## Lattice parameter a and minimum optical phonon frequency of crystals of space group I-42m that contain tellurium

Calculated values of lattice parameter a and minimum optical phonon frequency are reported here for 11 crystals of space group I-42m that contain tellurium. They were obtained with GPAW 26.7.0 at the PBEsol level.

```
crystal     a (Å)  min. optical phonon at Γ (cm⁻¹)
Tl2CdGeTe4   8.32                            -46.6
KAg2SbTe4    7.29                            -31.3
AlCd2AuTe4   6.33                             27.1
Rb2HgSnTe4   8.74                             27.3
K2HgSnTe4    8.52                             27.4
NaAlCd2Te4   6.70                             29.4
AlCd2AgTe4   6.37                             33.6
Cu2HgSiTe4   6.10                             35.9
LiAlCd2Te4   6.42                             40.6
CdCu2SiTe4   6.08                             41.9
AlCd2CuTe4   6.20                             44.5
```

There is a general tendency for the minimum optical phonon frequency to decrease as the lattice parameter a increases. The trend does not hold for NaAlCd2Te4 and AlCd2AuTe4. The lattice parameter a is larger for NaAlCd2Te4 (6.70 Å) than for AlCd2AuTe4 (6.33 Å), but the minimum optical phonon frequency of NaAlCd2Te4, 29.4 cm⁻¹, is higher than the 27.1 cm⁻¹ of AlCd2AuTe4. Negative values in this table denote imaginary phonon frequencies, which indicate that the structure is not stable in this form.